## Ionisation energy, minimum direct gap and electron affinity of films that contain tellurium

This entry collects ionisation energy, minimum direct gap and electron affinity of 7 films that contain tellurium. We calculated everything with PBE+D4, using VASP 6.6.1. Before these calculations, all structures had been relaxed with PBEsol.

```
crystal             crystal structure                     film  ionisation energy (eV)  minimum direct gap (eV)  electron affinity (eV)
MgCdTe2(11-20)                   P3m1                    6.9 Å                    5.59                      2.2                     3.4
MgZn2Te3(100)                       –  11 Å, Te at the surface                    5.33                      2.0                     3.3
BaAl2Te4(100)                    I422                   16.9 Å                    5.37                      1.7                     3.7
Mg5Zn10Te9Se6(100)                  –  11 Å, Se at the surface                    5.42                      1.6                     3.8
Bi2TeO2(101)                   I4/mmm                    7.6 Å                    4.08                      1.2                     3.1
BiSb3Te5Se(010)                    Cm                    8.5 Å                    4.76                      0.9                     4.0
Hg2TeSe(110)                   Pmc2_1                    7.7 Å                    5.03                      0.6                     4.4
```

Of all crystals in the table, MgCdTe2(11-20) has the largest minimum direct gap (2.2 eV) and Hg2TeSe(110) the smallest minimum direct gap (0.6 eV). There is a general tendency for a larger minimum direct gap to come with a higher ionisation energy. MgZn2Te3(100) and Mg5Zn10Te9Se6(100) don't fit this. The minimum direct gap of MgZn2Te3(100) is larger (2.0 eV vs. 1.6 eV), but its ionisation energy of 5.33 eV is lower than the 5.42 eV of Mg5Zn10Te9Se6(100). If we group the 3 crystals that contain magnesium on their own, their minimum direct gap averages 1.9 eV. The others average 1.1 eV.